**Crystals with the cubic perovskite structure: Young's modulus, elastic constant C12, elastic constant C11 and lattice parameter a**

We calculated the Young's modulus, elastic constant C12, elastic constant C11 and lattice parameter a of 8 crystals with the cubic perovskite structure with revTPSS, using VASP, and collected the results in the table below.

| crystal | Young's modulus (GPa) | C12 (GPa) | C11 (GPa) | a (Å) |
|---|---|---|---|---|
| CsCaBr3 | 29.0 | 7.40 | 45.30 | 5.73 |
| CsPbBr3 | 22.6 | 6.08 | 47.71 | 5.95 |
| BaTiO3 | 286.2 | 104.13 | 313.08 | 4.02 |
| PbZrO3 | 212.3 | 86.74 | 327.11 | 4.17 |
| PbTiO3 | 263.2 | 117.33 | 336.87 | 3.95 |
| SrTiO3 | 288.7 | 96.65 | 344.50 | 3.93 |
| HfPbO3 | 235.9 | 90.68 | 354.22 | 4.13 |
| CaTiO3 | 275.8 | 94.25 | 359.22 | 3.88 |

The Young's modulus and the lattice parameter a mostly move in opposite directions here. A crystal with a higher Young's modulus usually has a smaller lattice parameter a. For BaTiO3 against PbTiO3 it works the other way: the higher Young's modulus belongs to BaTiO3 (286.2 GPa against 263.2 GPa), but the lattice parameter a of BaTiO3 is larger (4.02 Å against 3.95 Å).